## Calculated estimated Vickers hardness and elastic constant C33 for crystals of three elements

What follows is a table of estimated Vickers hardness and elastic constant C33 for 12 crystals of three elements, computed with SevenNet-l3i5+D3(BJ) in SevenNet.

| crystal | structure | estimated Vickers hardness (GPa) | C33 (GPa) |
|---|---|---|---|
| GaIn4Sb5 | I-4 | 1.93 | 53.98 |
| Al2AsP | P-4m2 | 5.50 | 120.98 |
| Al5GaN6 | P31m | 16.95 | 364.18 |
| Ga2InN3 | P6_3mc | 10.81 | 301.79 |
| InAlSb2 | I-42d | 2.22 | 62.35 |
| GaInN2 | P3m1 | 9.60 | 281.05 |
| GaInAs2 | P3m1 | 3.69 | 96.34 |
| AlInP2 | I-42d | 5.34 | 99.43 |
| Al4SbAs3 | P3m1 | 3.99 | 115.03 |
| GaInP2 | P3m1 | 4.90 | 135.58 |
| GaAlN2 | P3m1 | 15.70 | 363.56 |
| Al3In2P5 | R3m | 5.16 | 147.91 |

For GaIn4Sb5 the elastic constant C33 is 53.98 GPa, the lowest in the set, whereas Al5GaN6 reaches 364.18 GPa, the highest. By and large, the estimated Vickers hardness is higher for crystals whose elastic constant C33 is higher.

An exception shows up with GaInP2, whose elastic constant C33 of 135.58 GPa is higher than that of AlInP2 (99.43 GPa). Its estimated Vickers hardness, 4.90 GPa, is nonetheless lower than the 5.34 GPa of AlInP2. Al3In2P5 and Al2AsP break the pattern as well. The elastic constant C33 of Al3In2P5 is higher, at 147.91 GPa compared with 120.98 GPa, but its estimated Vickers hardness (5.16 GPa) is lower than that of Al2AsP (5.50 GPa). Splitting the table, the 4 crystals that contain nitrogen average 327.64 GPa in elastic constant C33, and the others 103.95 GPa.